We calculated the substitution energy and maximum gap near the Fermi level for 7 mercury-doped crystals using LDA in CP2K, and the results are gathered in the table.

```
crystal   crystal structure                      defect  substitution energy (eV)  max. gap near the Fermi level (eV)
Al2CdSe4           I4_1/amd  Hg-doped, cell of 28 atoms                       0.7                                 1.1
GaAgTe2               I-42d  Hg-doped, cell of 32 atoms                       0.9                                 0.2
GaSe                    R3m  Hg-doped, cell of 28 atoms                       1.2                                 0.4
AlInP2                  R3m  Hg-doped, cell of 28 atoms                       1.4                                 1.1
AlAgTe2               I-42d  Hg-doped, cell of 32 atoms                       1.4                                 1.0
ZnIn2Se4                I-4  Hg-doped, cell of 35 atoms                       1.6                                 0.8
AlGaInP3               P3m1  Hg-doped, cell of 36 atoms                       2.1                                 0.8
```

Within this table, the maximum gap near the Fermi level and the substitution energy look unrelated. For the 3 entries that contain indium, the substitution energy averages 1.7 eV. For all other entries the average is 1.1 eV.

Defect energies are given for neutral defects, with atoms exchanged with the pure elements.